**Distance to the site's neighbours and change in volume per atom of selected point defects in crystals that contain antimony**

All values below are calculated results, not measurements: distance to the site's neighbours and change in volume per atom of 8 point defects in crystals that contain antimony, obtained with PBE using VASP 6.6.1.

| crystal | crystal structure | defect | mean distance to neighbours (Å) | change in volume (%) |
|---|---|---|---|---|
| AlGa4Sb5 | Imm2 | 25% Ge | 2.764 | 2.3 |
| AlGa2Sb3 | P3m1 | 25% Zn | 2.664 | -0.9 |
| In5Sb4As | R3m | 25% Te | 2.973 | 3.9 |
| Sb | R-3m | 3.12% Ge | 2.803 | -1.0 |
| K6BiSbS8 | Cm | 8.33% Sr | 3.616 | -2.0 |
| NbFeSb | half-Heusler | 12.5% Zr | 2.645 | 1.1 |
| Ga3Sb2As | P3m1 | Te-doped, cell of 24 atoms | 2.778 | 1.6 |
| In4Sb3P | P-43m | 12.5% Zn | 2.634 | -3.4 |

The distance to the site's neighbours of K6BiSbS8 with 8.33% Sr is the largest in the set (3.616 Å), and that of In4Sb3P with 12.5% Zn is the smallest (2.634 Å). Knowing the distance to the site's neighbours of a crystal here tells you little about its change in volume per atom.